### Band gaps of crystals of space group R-3

Using VASP 6.6.1, the band gaps were calculated at the SCAN level for 8 crystals of space group R-3, and the values are summarised in the following table. The crystal structures used in these calculations had previously been relaxed with r2SCAN. It should be borne in mind that the mean atomic mass is determined by the formula and not by the calculations.

```
crystal    mean atomic mass (u)  band gap (eV)
PdPt3Te8                  142.7           0.00
Ge                         72.6           0.00
La3Ir2                    160.2           0.00
LaScB2Te6                  97.1           1.08
LaScB2Se6                  67.9           1.83
LaScB2S6                   39.8           2.30
LaScB2O6                   30.1           5.32
LiAsF6                     24.5           6.41
```

In general, the band gap tends to be smaller where the mean atomic mass is higher. This tendency is not without exceptions. LaScB2Te6 has a higher mean atomic mass than Ge (97.1 u against 72.6 u), yet its band gap is larger (1.08 eV against 0.00 eV). The band gap diminishes with each step down the group in the series LaScB2O6 5.32 eV, LaScB2S6 2.30 eV, LaScB2Se6 1.83 eV, LaScB2Te6 1.08 eV, in which all other elements are kept the same.